With PBE in the unnamed plane-wave code, the volume per atom, lattice parameter c, lattice parameter b and band gap were calculated for 10 crystals of space group Fmm2 that contain tin. The table collects the results.

| crystal | volume per atom (Å³) | c (Å) | b (Å) | band gap (eV) |
|---|---|---|---|---|
| SiGe4Sn3 | 27.854 | 12.14 | 8.5701 | 0.0 |
| Si4GeSn3 | 26.161 | 11.95 | 8.4251 | 0.0 |
| Cs2SnI3Br3 | 44.465 | 11.77 | 11.7124 | 0.6 |
| Cs2SnI3Br2Cl | 43.942 | 11.71 | 11.7085 | 0.7 |
| Cs2SnI3Cl3 | 42.619 | 11.71 | 11.5281 | 0.8 |
| Si3Ge4Sn | 23.777 | 11.48 | 8.1504 | 0.0 |
| Si4Ge3Sn | 23.294 | 11.43 | 8.0920 | 0.3 |
| Co2Ni2Si7Sn | 13.983 | 11.04 | 7.8015 | 0.0 |
| Rb2SnBr3Cl3 | 34.490 | 10.78 | 10.7597 | 1.7 |
| CuAg11Sn4 | 19.057 | 10.50 | 11.9954 | 0.0 |

The 3 crystals that contain chlorine have a mean band gap of 1.1 eV. For the others, the mean is 0.1 eV. Crystals with a larger band gap mostly have a larger volume per atom as well, though the rule does not hold for every pair. One exception is Si4Ge3Sn: its band gap is larger than that of SiGe4Sn3 (0.3 eV against 0.0 eV), yet its volume per atom is smaller, at 23.294 Å³ against 27.854 Å³.